Calculations with revPBE in Quantum ESPRESSO 7.5 gave the ionisation energy, electron affinity and band gap of 6 single layers, which are collected in the table below. Relaxation of the crystal structures had been carried out beforehand with PBE+D3(BJ).

```json
[
  {"crystal": "NiO2", "ionisation energy (eV)": 7.967, "electron affinity (eV)": 6.74, "band gap (eV)": 1.23},
  {"crystal": "HfS2", "ionisation energy (eV)": 6.319, "electron affinity (eV)": 4.99, "band gap (eV)": 1.33},
  {"crystal": "Sb2S3", "ionisation energy (eV)": 5.728, "electron affinity (eV)": 4.92, "band gap (eV)": 0.81},
  {"crystal": "GaInSeS", "ionisation energy (eV)": 5.782, "electron affinity (eV)": 4.34, "band gap (eV)": 1.44},
  {"crystal": "MoS2", "ionisation energy (eV)": 5.819, "electron affinity (eV)": 4.04, "band gap (eV)": 1.78},
  {"crystal": "WS2", "ionisation energy (eV)": 5.580, "electron affinity (eV)": 3.66, "band gap (eV)": 1.92}
]
```

A smaller electron affinity was usually found in the crystals whose band gap was larger. Compared with Sb2S3, NiO2 had a larger band gap, 1.23 eV against 0.81 eV, and yet a larger electron affinity, 6.74 eV against 4.92 eV, contrary to the tendency.